## Crystals that contain indium: calculated effective hole mass, formation energy and band gap

Gathered in the table are 18 crystals that contain indium, together with their effective hole mass, formation energy and band gap as calculated with VASP using r2SCAN.

| crystal | hole mass (mₑ) | formation energy (eV/atom) | band gap (eV) |
|---|---|---|---|
| Y2ScAlInN5 (Imm2) | 0.48 | −1.367 | 1.3 |
| InCu7O4 (C2/m) | 1.49 | −0.513 | 0.5 |
| AlGa2In2Sb5 (C222) | 0.07 | −0.222 | 0.4 |
| Al5InSb4As2 (P3m1) | 0.19 | −0.327 | 0.7 |
| In2BiSe4 (P4/nnc) | 1.48 | −0.608 | 2.0 |
| GaInBP3 (Imm2) | 0.23 | −0.165 | 0.6 |
| K3NaIn4Te8 (P422) | 0.60 | −0.852 | 1.3 |
| Al2In6Sb2As5P (Imm2) | 0.09 | −0.373 | 0.3 |
| AlIn2As3 (Imm2) | 0.13 | −0.467 | 0.8 |
| AlInO3 (Imma) | 1.52 | −2.534 | 2.5 |
| Al2In4As5P (P3m1) | 0.17 | −0.443 | 0.8 |
| AlIn4SbAs4 (Cm) | 0.07 | −0.386 | 0.4 |
| InBO3 (R-3c) | 1.57 | −2.314 | 3.6 |
| LiInTe2 (R3m) | 0.42 | −0.723 | 0.4 |
| AlGa2In2As4P (Cm) | 0.32 | −0.458 | 0.9 |
| GaIn4P5 (R3m) | 0.18 | −0.375 | 0.9 |
| Rb2LiInCl6 (R-3m) | 1.57 | −1.915 | 4.0 |
| Al2GaIn3N6 (Cm) | 0.49 | −0.677 | 1.3 |

The formation energy spans the range from −2.534 eV/atom for AlInO3 to −0.165 eV/atom for GaInBP3. In most of these crystals a higher formation energy is matched by a smaller effective hole mass, although this holds as a tendency rather than a rule. A counterexample is provided by GaInBP3, whose formation energy is higher than that of AlIn4SbAs4 (−0.165 eV/atom against −0.386 eV/atom) while its effective hole mass is larger (0.23 mₑ against 0.07 mₑ). Those 3 crystals in the table that contain oxygen show a mean formation energy of −1.787 eV/atom, the rest one of −0.624 eV/atom.